We calculated the volume per atom and density of 11 crystals of 5 elements with PBE, running the calculations in VASP. The table gathers the results. The mean atomic mass was not calculated in the usual sense. You can get it from the formula alone.

```
crystal,volume per atom (Å³),density (g/cm³),mean atomic mass (u)
YScAlGaN4 (P2/m),11.7,5.091,36
ZrHfSiSnO8 (I-4m2),12.3,6.132,45
Al2GaInCd2O8 (Pm),12.1,5.810,42
Al8In2SbAs4P5 (Cm),23.7,3.575,51
Ca8SbAsP2I4 (P-1),31.8,3.550,68
Al2GaInCu4O8 (P2/m),11.5,5.583,39
SrZrHfPbO6 (R3m),14.6,7.505,66
MgZnCdHgTe4 (I-4),34.2,5.550,114
HfTiCo3Si3Ge (Pm),13.6,7.584,62
BaSrZrHfO6 (P4/mmm),14.7,6.679,59
Sc2AlGaB2N6 (Cm),10.5,3.846,24
```

The largest volume per atom belongs to MgZnCdHgTe4 (34.2 Å³), the smallest to Sc2AlGaB2N6 (10.5 Å³). A crystal with a larger volume per atom will, more often than not, also have a higher mean atomic mass.

Al8In2SbAs4P5 and SrZrHfPbO6 run against this tendency. Al8In2SbAs4P5 has the larger volume per atom of the two (23.7 Å³ and 14.6 Å³), while its mean atomic mass is lower (51 u and 66 u). Averaged over the 4 crystals that contain gallium, the volume per atom is 11.4 Å³, compared with 20.7 Å³ for the remaining crystals.